We calculated the lattice parameter b and lattice parameter c of 9 crystals of space group Cc that contain arsenic with r2SCAN in the unnamed plane-wave code. The results are collected in the table below. The mean atomic mass follows from the chemical formula alone, so it is not a calculated result.

| crystal | mean atomic mass (u) | b (Å) | c (Å) |
|---|---|---|---|
| In3AsP2 | 80.22 | 12.6714 | 7.3133 |
| ZnSnAsP | 72.50 | 8.1431 | 7.0585 |
| CuGe2As3 | 72.26 | 11.8859 | 6.8626 |
| CdSnAsP | 84.25 | 8.5394 | 7.2624 |
| AgHgAsS3 | 79.93 | 11.3399 | 7.8470 |
| Ga3AsP2 | 57.67 | 11.7133 | 6.7603 |
| AlGaInAs3 | 72.72 | 12.3389 | 7.1123 |
| AgHgAsTe3 | 127.70 | 12.6599 | 8.5213 |
| GaIn2AsP2 | 72.71 | 12.3578 | 7.0925 |

The largest lattice parameter c in the table belongs to AgHgAsTe3 (8.5213 Å), and the smallest to Ga3AsP2 (6.7603 Å). In general, the mean atomic mass is higher where the lattice parameter c is larger, although there are exceptions. Compare AgHgAsS3 and CdSnAsP. AgHgAsS3 has the larger lattice parameter c, 7.8470 Å against 7.2624 Å. Its mean atomic mass, however, is lower: 79.93 u against 84.25 u. If we take the 3 crystals that contain gallium, their average lattice parameter c is 6.9884 Å. The remaining crystals average 7.4775 Å.